### Results for crystals that contain arsenic: bulk moduli

Calculations with MACE-MPA-0 in MACE 0.3.16 gave the bulk moduli of the 14 crystals that contain arsenic shown below. Mean atomic masses are taken from the formulas, not from the calculations.

| crystal | mean atomic mass (u) | bulk modulus (GPa) |
|---|---|---|
| Al3InAs2N2 (P3m1) | 47 | 90.40 |
| Al2AsP (P-4m2) | 40 | 91.73 |
| Ba3Zn3As2TeO14 (P321) | 48 | 73.21 |
| AlIn3SbAsP2 (Cm) | 79 | 60.34 |
| Al4Ga4AsP3N4 (R3m) | 38 | 89.44 |
| Li2TaAsO6 (R-3) | 37 | 157.96 |
| Ga3BAs3N (Cm) | 57 | 57.93 |
| Ga6Sb5As (P3m1) | 92 | 49.45 |
| Al2Ga2As3P (Amm2) | 56 | 77.53 |
| GaIn3As2N2 (Cmm2) | 74 | 77.19 |
| Fe6Ni2As3P (Pm) | 59 | 133.86 |
| La2Al2GaAs (Imm2) | 79 | 68.90 |
| In2AsP (R3m) | 84 | 60.45 |
| In6AsP5 (P3m1) | 77 | 65.97 |

Of all entries, Li2TaAsO6 has the highest bulk modulus, at 157.96 GPa. Ga6Sb5As has the lowest, at 49.45 GPa. A higher bulk modulus generally goes with a lower mean atomic mass. La2Al2GaAs and Ga3BAs3N depart from this. La2Al2GaAs has the higher bulk modulus (68.90 GPa against 57.93 GPa), yet its mean atomic mass is higher (79 u against 57 u).